For 8 bismuth-doped crystals I have computed the distance to the site's neighbours and change in volume per atom with CHGNet 0.3.0, using the chgnet package. The results are collected in the table below.

```
crystal   crystal structure                                                             defect  mean distance to neighbours (Å)  change in volume (%)
Si3N4                P6_3/m                                         Bi-doped, cell of 28 atoms                            2.122                   6.2
MgAlInO4                R3m                                         Bi-doped, cell of 28 atoms                            2.286                   5.6
ZnO                wurtzite                                         Bi-doped, cell of 48 atoms                            2.291                   2.3
Hf2CN4                P-3m1                                         Bi-doped, cell of 28 atoms                            2.300                   3.3
PbTiO3               P2_1/m                                         Bi-doped, cell of 30 atoms                            2.331                  -1.7
AgInTe2               I-42d                                         Bi-doped, cell of 32 atoms                            2.834                  -1.3
PbTe              rock salt                                         Bi-doped, cell of 32 atoms                            3.189                  -0.3
K2Te                   Immm  Bi-doped, +1% biaxial strain in the (110) plane, cell of 24 atoms                            3.733                   0.8
```

There is a tendency, though not a strict one, for the distance to the site's neighbours to decrease as the change in volume per atom increases. A counterexample: Bi-doped K2Te (change in volume per atom 0.8 %, distance to the site's neighbours 3.733 Å) and Bi-doped PbTiO3 (change in volume per atom -1.7 %, distance to the site's neighbours 2.331 Å). The change in volume per atom of Bi-doped K2Te is larger, yet its distance to the site's neighbours is larger. I have separated the 3 crystals that contain tellurium from the rest. Their mean distance to the site's neighbours is 3.252 Å, against 2.266 Å for the others. Of the crystals in the table, Bi-doped K2Te has the largest distance to the site's neighbours, 3.733 Å, and Bi-doped Si3N4 the smallest, 2.122 Å.